The values in the table are the Fermi velocity, volume per atom and minimum optical phonon frequency of 6 crystals that contain nickel, each calculated with r2SCAN+rVV10 in the unnamed code.

| crystal | mean Fermi velocity (×10⁵ m/s) | volume per atom (Å³) | min. optical phonon at Γ (cm⁻¹) |
|---|---|---|---|
| NiCu2Bi (Heusler) | 6.1 | 14.87 | 80 |
| Fe2Ni (antifluorite) | 3.5 | 13.53 | 201 |
| Ni2SeS (P-6m2) | 3.7 | 14.05 | 102 |
| AlNiCu2 (Heusler) | 8.2 | 11.58 | 182 |
| NiCu2Pb (Heusler) | 7.0 | 14.22 | 114 |
| NiB (Cmcm) | 5.1 | 7.85 | 208 |

Broadly, the crystals with the higher minimum optical phonon frequencies were those with the smaller volumes per atom. The tendency did not hold for Fe2Ni and AlNiCu2. Although Fe2Ni had the higher minimum optical phonon frequency, 201 cm⁻¹ against 182 cm⁻¹, its volume per atom was larger (13.53 Å³ against 11.58 Å³). No crystal in the table exceeded the minimum optical phonon frequency of NiB, which came to 208 cm⁻¹, and none fell below the 80 cm⁻¹ of NiCu2Bi.